Exercise on point defects in crystals that contain phosphorus: outward shift of the neighbours and maximum gap near the Fermi level

For this exercise we calculated the outward shift of the neighbours and maximum gap near the Fermi level of 7 point defects in crystals that contain phosphorus with PBE+D3(BJ), using GPAW, and collected the results in the table.

| crystal | crystal structure | defect | mean outward shift of neighbours (Å) | max. gap near the Fermi level (eV) |
|---|---|---|---|---|
| Al2AsP | P-4m2 | P-on-As antisite, cell of 32 atoms | -0.06 | 1.252 |
| AlGa2AsP2 | P3m1 | Al-on-Ga antisite (next to 3 As and 1 P), cell of 24 atoms | -0.01 | 1.367 |
| WMoP2Cl2 | P3m1 | Mo-on-W antisite, +2.25% biaxial strain in the (0001) plane, cell of 24 atoms | 0.00 | 0.366 |
| GaAlP2 | R3m | Ga-on-Al antisite, cell of 28 atoms | 0.02 | 1.611 |
| Pd3P2S8 | P-3m1 | S-on-Pd antisite, cell of 26 atoms | 0.05 | 1.386 |
| Li2Mo6P3Cl3 | Pm | Cl-on-Mo antisite (site 2 of 6), cell of 28 atoms | 0.05 | 0.202 |
| ZnPS3 | C2/m | Zn-on-P antisite, cell of 30 atoms | 0.28 | 0.874 |

We looked for a link between the outward shift of the neighbours and the maximum gap near the Fermi level in this table and found none that is clear. No crystal in the table exceeds the Zn-on-P antisite in ZnPS3 in outward shift of the neighbours (0.28 Å), and none falls below the P-on-As antisite in Al2AsP (-0.06 Å).